This memo reports mean nearest-neighbour distance and surface energy for 11 films with (10-10) faces. All values come from PET-OMat-S calculations in UPET.

| crystal | crystal structure | film | mean nearest-neighbour distance (Å) | surface energy (J/m²) |
|---|---|---|---|---|
| Al5Mo(10-10) | P6_322 | 4.3 Å | 2.638 | 1.826 |
| Ru(10-10) | hcp | 9.4 Å | 2.632 | 2.842 |
| ZnNiSn2(10-10) | P-3m1 | 14.7 Å | 2.563 | 0.733 |
| ZrAlNi(10-10) | P-62m | 17.7 Å | 2.559 | 1.964 |
| NbW2(10-10) | P-3m1 | 3.9 Å | 2.518 | 3.161 |
| TiCrP(10-10) | P-62m | 11.1 Å | 2.392 | 2.361 |
| Zn2SeS(10-10) | P6_3mc | 6.7 Å | 2.312 | 0.375 |
| MnCo(10-10) | R-3m | 4.2 Å | 2.276 | 2.677 |
| ZrN(10-10) | NiAs type | 11.0 Å | 2.270 | 1.524 |
| ZrHf2C3(10-10) | P-3m1 | 11.4 Å | 2.217 | 3.558 |
| ZrSiC2(10-10) | P6_3mc | 14.2 Å | 1.956 | 0.613 |

At 2.638 Å, the mean nearest-neighbour distance of Al5Mo(10-10) is the largest in the set. ZrSiC2(10-10) has the smallest, 1.956 Å. We see no clear trend linking the surface energy to the mean nearest-neighbour distance in these data.